**Films with (11-20) faces that contain tin, with calculated electron affinity and minimum direct gap**

This entry gives electron affinity and minimum direct gap for 16 films with (11-20) faces that contain tin. The values come from r2SCAN calculations in the unnamed plane-wave code. The crystal structures come from an earlier relaxation with PBEsol.

| crystal | crystal structure | film | electron affinity (eV) | minimum direct gap (eV) |
|---|---|---|---|---|
| Si2Ge3Sn(11-20) | P3m1 | 8.1 Å, H-capped | 3.27 | 1.4 |
| GeSn3C2(11-20) | P3m1 | 7.5 Å | 4.15 | 0.4 |
| Ge2Sn(11-20) | P3m1 | 8.5 Å, H-capped | 3.60 | 1.2 |
| Si3GeSn2C4(11-20) | R3m | 3.4 Å | 3.93 | 1.2 |
| Si3GeSnC3(11-20) | R3m | 6.7 Å | 4.31 | 0.6 |
| GeSn(11-20) | P3m1 | 8.6 Å, H-capped | 3.81 | 0.8 |
| Sn(11-20) | R-3 | 7.0 Å, H-capped | 3.88 | 1.0 |
| SiGe2Sn(11-20) | P3m1 | 8.2 Å, H-capped | 3.36 | 1.7 |
| Ge3Sn(11-20) | P3m1 | 6.2 Å, H-capped | 3.08 | 2.3 |
| MgSnAs2(11-20) | R3m | 6.4 Å | 5.05 | 0.2 |
| CdSnSb2(11-20) | R3m | 4.6 Å | 4.25 | 1.0 |
| SiGeSn2(11-20) | R3m | 4.2 Å, H-capped | 3.19 | 2.0 |
| SiGeSn(11-20) | P3m1 | 8.3 Å, H-capped | 3.40 | 1.4 |
| Zr2AuIrSn2(11-20) | R3m | 4.5 Å | 3.91 | 0.3 |
| CdSnO3(11-20) | R-3 | 11.0 Å | 5.50 | 1.6 |
| SnPb4Se5(11-20) | R-3m | 8.6 Å | 3.57 | 1.1 |

The minimum direct gap mostly runs against the electron affinity. A larger electron affinity tends to mean a smaller minimum direct gap. CdSnO3(11-20) goes against this: its electron affinity is larger than that of GeSn(11-20) (5.50 eV against 3.81 eV), yet its minimum direct gap is larger (1.6 eV against 0.8 eV). Si3GeSn2C4(11-20) and Zr2AuIrSn2(11-20) have nearly the same electron affinity, 3.93 eV and 3.91 eV. Their minimum direct gap differs clearly: 1.2 eV for Si3GeSn2C4(11-20), 0.3 eV for Zr2AuIrSn2(11-20).